### Effective electron mass and band gap of crystals that contain sodium

The table lists effective electron mass and band gap for 7 crystals that contain sodium. All values were calculated with RPBE in GPAW. The structures were relaxed beforehand with PBE.

```
crystal,electron mass (mₑ),band gap (eV)
NaLaHf2S6 (Amm2),0.40,0.95
NaLiAg8Cl10 (P-1),0.32,1.55
Na2TaNbO6 (P4/m),0.44,1.97
NaLaSeO (R3m),0.49,2.26
Na3BiSbCl9 (P3m1),0.97,2.58
Na2TaNbO6 (R3),0.74,2.75
NaLiTaNbO6 (R3),1.43,3.23
```

The largest effective electron mass belongs to NaLiTaNbO6 (1.43 mₑ), and the smallest effective electron mass to NaLiAg8Cl10 (0.32 mₑ). Where the band gap is larger, the effective electron mass is mostly larger too. NaLiAg8Cl10 breaks the tendency. With 1.55 eV, its band gap is larger than the 0.95 eV of NaLaHf2S6. Its effective electron mass of 0.32 mₑ is smaller than the 0.40 mₑ of NaLaHf2S6. Band gaps from RPBE are usually smaller than measured ones.